The effective electron mass, formation energy and minimum direct gap in this table rest on calculations with PBEsol in VASP 6.6.1 and cover 13 crystals that contain scandium. The mean atomic mass does not come from the calculations. It follows from the formula.

```
crystal,structure,mean atomic mass (u),electron mass (mₑ),formation energy (eV/atom),minimum direct gap (eV)
Y3ScAl2N6,Pmmm,37,0.202,-1.4247,0.397
Sc2ZnSnO6,P-6m2,37,0.451,-2.4534,0.548
Sc5AlN6,P31m,28,0.422,-1.8171,0.583
Sc2AlInN4,Pmmm,36,0.263,-1.2411,0.777
Li4ScNbN4,P2/m,22,0.573,-1.1263,0.990
Y2ScAlGaN5,Cm,39,0.364,-1.3328,1.358
Sc4AsN3,Cm,37,0.833,-1.4871,1.392
YSc2Ga2N5,R-3m,39,0.395,-1.2166,1.502
ScCuS2,R-3m,43,0.646,-1.2049,1.806
LaYSc2O6,I-42m,41,0.982,-3.5365,3.234
ScNb2InO8,P2,39,1.809,-2.7711,3.380
YSc2AlO6,P-6m2,30,0.621,-3.3144,3.450
KScZr2O6,Pmm2,36,0.705,-3.1192,3.850
```

The minimum direct gap ranges from 0.397 eV for Y3ScAl2N6 to 3.850 eV for KScZr2O6. The minimum direct gap and the effective electron mass mostly rise together: a larger minimum direct gap usually comes with a larger effective electron mass. One exception involves Y2ScAlGaN5 and Sc2ZnSnO6. The minimum direct gap of Y2ScAlGaN5 (1.358 eV) exceeds that of Sc2ZnSnO6 (0.548 eV), while its effective electron mass (0.364 mₑ) is smaller than that of Sc2ZnSnO6 (0.451 mₑ). The mean minimum direct gap is 2.892 eV for the 5 crystals that contain oxygen and 1.101 eV for all other entries.